### Table of bulk modulus and Young's modulus for crystals of space group Imm2

We calculated the bulk modulus and Young's modulus of 6 crystals of space group Imm2 with PET-OMat-S. The runs were done in UPET. The table shows the results.

```
crystal     bulk modulus (GPa)  Young's modulus (GPa)
Eu2MnCrBi4                32.8                   55.3
Al2GaIn2P5                71.1                  101.4
CoPdPt                   175.5                  193.5
TiVP2                    143.1                  206.9
ZrMoP2                   157.2                  208.4
Hf3MoN4                  266.1                  368.9
```

The Young's modulus ranges from 55.3 GPa for Eu2MnCrBi4 to 368.9 GPa for Hf3MoN4. The bulk modulus and the Young's modulus tend to rise together. A higher bulk modulus mostly goes with a higher Young's modulus. CoPdPt is an exception. Its bulk modulus is higher than that of TiVP2 (175.5 GPa against 143.1 GPa). But its Young's modulus is lower: 193.5 GPa against 206.9 GPa.